Results for crystals that contain yttrium: band gap, elastic constant C13 and maximum zone-centre phonon frequency without LO shift

Calculations with PBEsol in SIESTA gave the band gap, elastic constant C13 and maximum zone-centre phonon frequency without LO shift of 14 crystals that contain yttrium, which are listed in the table. With PBEsol, calculated band gaps typically fall below measured values. These calculations did not show whether all of these crystals can be made, and some exist only on paper.

| crystal | band gap (eV) | C13 (GPa) | max. phonon at Γ, no LO shift (cm⁻¹) |
|---|---|---|---|
| YH2Cl (P6/mmm) | 0.00 | 3.39 | 1339.0 |
| YHF2 (P4/mmm) | 3.82 | 4.97 | 1383.3 |
| LiYTeSe (P3m1) | 0.86 | 15.48 | 334.6 |
| Sr2Y2P2C (P-6m2) | 0.00 | 29.91 | 430.7 |
| LiYO2 (I4_1/amd) | 4.42 | 74.62 | 499.9 |
| YScN2 (P4/mmm) | 0.00 | 89.41 | 530.0 |
| Y3Sc2N5 (R-3m) | 0.00 | 90.35 | 587.6 |
| YAlN2 (R-3m) | 0.57 | 96.98 | 621.7 |
| YInN2 (P4/mmm) | 0.00 | 97.20 | 462.2 |
| YAlN2 (P4/mmm) | 0.43 | 99.20 | 606.7 |
| Y2O3 (P-3m1) | 4.09 | 100.64 | 508.1 |
| YGaN2 (P4/mmm) | 0.00 | 100.77 | 541.3 |
| LuYO3 (P3m1) | 4.15 | 105.08 | 520.0 |
| YScInN3 (I4mm) | 0.54 | 116.62 | 574.9 |

Across the entries, the band gap and the elastic constant C13 varied without a clear pattern between them. Down one group of the periodic table, the elastic constant C13 changed without a steady trend: YAlN2 (P4/mmm) 99.20 GPa, YGaN2 100.77 GPa, YInN2 97.20 GPa.